**Calculated maximum shift of a host atom and outward shift of the neighbours for point defects in crystals that contain antimony**

I calculated the maximum shift of a host atom and outward shift of the neighbours of 15 point defects in crystals that contain antimony with PBE+D3(BJ), using VASP, and the values are collected in the table below.

```
crystal       crystal structure                                                defect  max. shift of a host atom (Å)  mean outward shift of neighbours (Å)
Bi2Sb2Te5S                 C2/m                    S-on-Sb antisite, cell of 30 atoms                          0.478                                  0.13
Sb6Te8Se                     Cm            Te vacancy (site 4 of 5), cell of 29 atoms                          0.266                                 -0.12
BiSb5Te5S4                   Cm            Sb vacancy (site 4 of 5), cell of 29 atoms                          0.655                                  0.03
Bi3SbTe6                    R3m     Bi-on-Te antisite (site 4 of 6), cell of 30 atoms                          0.074                                 -0.07
Sb2Te2S                    P3m1            Te vacancy (site 2 of 6), cell of 44 atoms                          0.324                                 -0.18
Cd2AuSbTe5                 P3m1                   Te-on-Au antisite, cell of 36 atoms                          0.198                                  0.17
Sb2Se3                     R-3m            Se vacancy (3-fold site), cell of 34 atoms                          0.158                                 -0.14
BiSbTe2S                    R3m                    Sb-on-S antisite, cell of 35 atoms                          0.155                                  0.10
BiSbS3                       Cm            S vacancy (next to 2 Sb), cell of 29 atoms                          0.138                                 -0.12
ScSb3Te4Se2                 R3m            Te vacancy (site 3 of 4), cell of 29 atoms                          0.386                                 -0.17
BiSb3Te4Se2                 R3m     Sb-on-Te antisite (site 2 of 4), cell of 30 atoms                          0.113                                 -0.11
Sb3AsTe3Se3                  Cm  Se vacancy (next to 3 As and 3 Sb), cell of 29 atoms                          0.309                                 -0.05
Sc2Sb4Te3Se6                 Cm           Sc vacancy (next to 6 Se), cell of 29 atoms                          0.577                                  0.14
SbSeI                      Pnma                    Se-on-I antisite, cell of 36 atoms                          0.244                                 -0.24
BiSbTeSe2                   R3m                   Bi-on-Sb antisite, cell of 35 atoms                          0.094                                  0.06
```

As far as I can tell, knowing the maximum shift of a host atom of a crystal in this set tells you little about its outward shift of the neighbours. The outward shift of the neighbours ranges from -0.24 Å for the Se-on-I antisite in SbSeI up to 0.17 Å for the Te-on-Au antisite in Cd2AuSbTe5.